# Values of density and volume per atom in elemental crystals

The 11 elemental crystals in the table below were calculated with PBE+D4 in VASP 6.6.1, and for each we give the density and volume per atom.

| crystal | structure | density (g/cm³) | volume per atom (Å³) |
|---|---|---|---|
| Bi | bcc | 11.5 | 30.17 |
| I | Fmmm | 5.7 | 37.08 |
| Zr | hcp | 6.6 | 23.06 |
| Ag | hcp | 10.5 | 17.07 |
| Zn | P-1 | 7.3 | 14.84 |
| Ir | hcp | 22.4 | 14.23 |
| Ge | Cmcm | 6.5 | 18.48 |
| Au | Pm-3m | 16.3 | 20.02 |
| S | hcp | 3.3 | 16.21 |
| As | R-3m | 5.9 | 20.94 |
| Hf | bcc | 13.5 | 21.90 |

Knowing the density of a crystal in this set says little about its volume per atom. Density is the mean atomic mass divided by the volume per atom. With the mass in u and the volume in Å³, multiplying by 1.6605 gives the density in g/cm³. I has the largest volume per atom in the table, at 37.08 Å³, and Ir has the smallest volume per atom, at 14.23 Å³.